Crystals of space group Pmm2: lattice parameter a, minimum direct gap and formation energy

Each row is one of 7 crystals of space group Pmm2, with its calculated lattice parameter a, minimum direct gap and formation energy. The method was HSE06, and the program was the unnamed code.

```
crystal      a (Å)  minimum direct gap (eV)  formation energy (eV/atom)
Ga2In2Sb3As  4.393                      0.2                      −0.245
Hg4SeS3      4.236                      0.2                      −0.261
AlGa3Sb3P    4.223                      0.9                      −0.296
Cd4SeS3      4.206                      1.8                      −0.778
Ga2In2AsP3   4.038                      1.4                      −0.393
AlGa3As3P    3.983                      1.8                      −0.516
Zn4SeS3      3.884                      2.9                      −0.943
```

Sort the rows by formation energy, and the minimum direct gap mostly falls. Going down a group gives Zn4SeS3 −0.943 eV/atom, Cd4SeS3 −0.778 eV/atom, Hg4SeS3 −0.261 eV/atom. The formation energy goes up every time.